Calculated band gaps for crystals that contain lead

For 8 crystals that contain lead we calculated the band gaps with HSE06 in VASP 6.6.1, and the results are gathered in the table below. Structure relaxation was done separately with r2SCAN before the calculations shown here. The mean atomic mass in the table was not calculated but simply worked out from each formula.

```
crystal               band gap (eV)  mean atomic mass (u)
Sr3PbO4 (Pm-3m)                 2.2                 66.76
Ca2Pb (antifluorite)            1.0                 95.79
HfPbO3 (I4/m)                   3.4                 86.74
Ta2PbBi2O9 (I4/mmm)             3.0                 80.79
SiPbAs2 (I-42d)                 0.3                 96.28
Cd2PbS3 (P-3m1)                 1.3                 88.03
SnPb (P-6m2)                    0.0                162.95
Mg4PbTe4Se (R3m)                2.0                 89.38
```

Crystals with a larger band gap mostly have a lower mean atomic mass, although the trend is not strict. One exception to this is HfPbO3, which has a larger band gap than Sr3PbO4 (3.4 eV against 2.2 eV), yet its mean atomic mass of 86.74 u is higher than the 66.76 u of Sr3PbO4. The largest band gap in the table belongs to HfPbO3 (3.4 eV), and the smallest to SnPb (0.0 eV). If we separate out the 3 crystals that contain oxygen, their mean band gap is 2.9 eV, against 0.9 eV for the remainder of the table.